## Mean nearest-neighbour distance and density of crystals that contain silicon: calculated values

For 10 crystals that contain silicon I computed the mean nearest-neighbour distance and density with PBE in VASP 6.6.1. The table gives the results. Unlike the other columns, the mean atomic mass follows directly from the formula.

\begin{tabular}{lrrr}
\hline
crystal & mean nearest-neighbour distance (Å) & density (g/cm³) & mean atomic mass (u) \\
\hline
W5Si7Ge3 (Fmm2) & 2.620 & 10.40 & 89 \\
CaLi2Si (Heusler) & 2.842 & 1.93 & 21 \\
ZrSiO4 (I4\_1/a) & 1.748 & 5.04 & 31 \\
PtIrSi2 (P2\_1/m) & 2.423 & 12.34 & 111 \\
HfTiSi2O8 (Pm) & 1.856 & 5.78 & 34 \\
Si10Ge5Sn (P1) & 2.399 & 3.54 & 48 \\
SiSn (I2\_12\_12\_1) & 2.525 & 4.42 & 73 \\
Ti2Ni2PtSi (P2\_1/m) & 2.439 & 8.59 & 73 \\
ZrTaSi4 (Amm2) & 2.556 & 6.68 & 64 \\
Si3Ge4Sn (Pm) & 2.457 & 4.29 & 62 \\
\hline
\end{tabular}

The density ranges from 1.93 g/cm³ for CaLi2Si to 12.34 g/cm³ for PtIrSi2. Crystals with a higher mean atomic mass mostly have a higher density as well. An exception to this tendency: Si10Ge5Sn has a mean atomic mass of 48 u, above the 31 u of ZrSiO4, but its density (3.54 g/cm³) is lower than that of ZrSiO4 (5.04 g/cm³). Since density is the mean atomic mass divided by the volume per atom, Si10Ge5Sn can be less dense than ZrSiO4 despite its heavier atoms. Each atom takes up 22.34 Å³, against 10.08 Å³. Averaged over the 3 crystals that contain tin, the density is 4.08 g/cm³, against 7.25 g/cm³ for the rest. I expect the PBE densities to be slightly low, since PBE usually overestimates volumes a little.